## Data set of mean nearest-neighbour distance, surface energy and work function for films with (001) faces

Each row of the table is one of 9 films with (001) faces, and the columns give the mean nearest-neighbour distance, surface energy and work function. All values come from calculations with r2SCAN, run in VASP 6.6.1.

| crystal | crystal structure | film | mean nearest-neighbour distance (Å) | surface energy (J/m²) | work function (eV) |
|---|---|---|---|---|---|
| Cd4HgO5(001) | I4/m | 4.7 Å | 2.35 | 0.730 | 5.11 |
| CuAg(001) | C2/m | 17.2 Å | 2.58 | 1.173 | 4.30 |
| SrSi2(001) | P4_132 | 8.2 Å | 2.60 | 0.933 | 3.58 |
| MgZn2(001) | C2/c | 9.7 Å | 2.73 | 0.518 | 3.80 |
| Zr(001) | fcc | 6.7 Å | 3.09 | 1.509 | 3.79 |
| Sr(001) | bcc | 7.0 Å | 4.22 | 0.380 | 2.58 |
| SbO2(001) | C2/c | 11.7 Å | 2.00 | 1.788 | 6.62 |
| Yb(001) | fcc | 16.1 Å | 3.80 | 0.497 | 2.59 |
| In(001) | I4/mmm | 11.2 Å | 3.33 | 0.401 | 4.10 |

Of all crystals in the table, Sr(001) has the largest mean nearest-neighbour distance (4.22 Å) and SbO2(001) the smallest (2.00 Å). The mean nearest-neighbour distance and the work function tend to run in opposite directions here: a larger mean nearest-neighbour distance usually comes with a smaller work function. In(001) and SrSi2(001) go against this tendency. The mean nearest-neighbour distance of In(001) (3.33 Å) is larger than that of SrSi2(001) (2.60 Å), yet its work function (4.10 eV) is larger than the work function of SrSi2(001) (3.58 eV).